**Band gap, mean nearest-neighbour distance and density for a set of crystals of space group P6_3mc**

For 17 crystals of space group P6_3mc I calculated the band gap, mean nearest-neighbour distance and density with PBE+D3(BJ), running the calculations in CP2K. The table lists the results. Note on the mean atomic mass: it is derived from the formula, not from the calculations.

```
crystal   mean atomic mass (u)  band gap (eV)  mean nearest-neighbour distance (Å)  density (g/cm³)
Ga2InAs3                 79.84            0.0                                2.501            5.301
Ga2InSb3                103.26            0.0                                2.704            5.478
AlGa2Bi3                132.23            0.0                                2.761            6.742
LiCuSb                   64.08            0.0                                2.641            6.120
AlGa2Sb3                 88.62            0.2                                2.665            5.034
GaInSe2                  85.62            0.4                                2.579            5.228
ZnHgS2                   82.52            0.4                                2.392            6.049
AlGa2As3                 65.20            0.7                                2.461            4.703
BiTeCl                  124.01            1.1                                3.011            6.359
ZnTe                     96.49            1.3                                2.644            5.600
MgZn2O3                  33.84            1.3                                1.990            4.619
AlGa2P3                  43.23            1.5                                2.361            3.529
GaS                      50.89            1.5                                2.347            3.928
SnC                      65.36            1.6                                2.193            6.676
ZnS                      48.72            2.1                                2.331            4.136
SiC                      20.05            2.3                                1.878            3.254
AlGa2N3                  34.74            2.4                                1.925            5.130
```

The mean nearest-neighbour distance is largest for BiTeCl, at 3.011 Å, and smallest for SiC, at 1.878 Å. As a rule, the mean atomic mass is higher where the mean nearest-neighbour distance is larger, though not in every case. Against this tendency, the mean atomic mass of LiCuSb (64.08 u) is lower than that of ZnHgS2 (82.52 u), although LiCuSb has a larger mean nearest-neighbour distance (2.641 Å against 2.392 Å).